**Calculated band gap, volume per atom and density for crystals of space group I4_1md**

The workflow computed band gap, volume per atom and density for 9 crystals of space group I4_1md. It used AM05 as the method and SIESTA as the program. The results are collected in the following table. The mean atomic mass is not a calculated result. It follows directly from the chemical formula.

```
crystal  band gap (eV)  volume per atom (Å³)  mean atomic mass (u)  density (g/cm³)
VSnO4              0.0                  11.2                 38.94             5.80
NbNO               1.0                  13.1                 40.97             5.19
Al2TeS2            2.6                  25.2                 49.14             3.24
NbN                0.2                  10.7                 53.46             8.32
NbP                0.0                  15.5                 61.94             6.63
Ga2TeS2            2.1                  25.7                 66.23             4.28
NbAs               0.0                  17.3                 83.91             8.08
In2TeS2            1.6                  32.5                 84.27             4.31
TaN                0.5                  10.6                 97.48            15.24
```

In this table, a higher density tends to go with a smaller volume per atom. The tendency has exceptions. The tendency does not hold for every pair. For NbAs, the density is higher than for VSnO4 (8.08 g/cm³ and 5.80 g/cm³), but the volume per atom is larger (17.3 Å³ and 11.2 Å³). Although the atoms of NbAs take up more room than those of VSnO4, NbAs has the higher density. This follows from its heavier atoms, with a mean atomic mass of 83.91 u against 38.94 u. The series Al2TeS2 25.2 Å³, Ga2TeS2 25.7 Å³, In2TeS2 32.5 Å³ replaces one element by the next one down its group. Each step raises the volume per atom. The volume per atom is largest for In2TeS2 (32.5 Å³) and smallest for TaN (10.6 Å³). Averaged over the 3 crystals that contain sulfur, the volume per atom is 27.8 Å³. Averaged over the others, it is 13.1 Å³.

AM05 usually gives band gaps that are smaller than measured ones.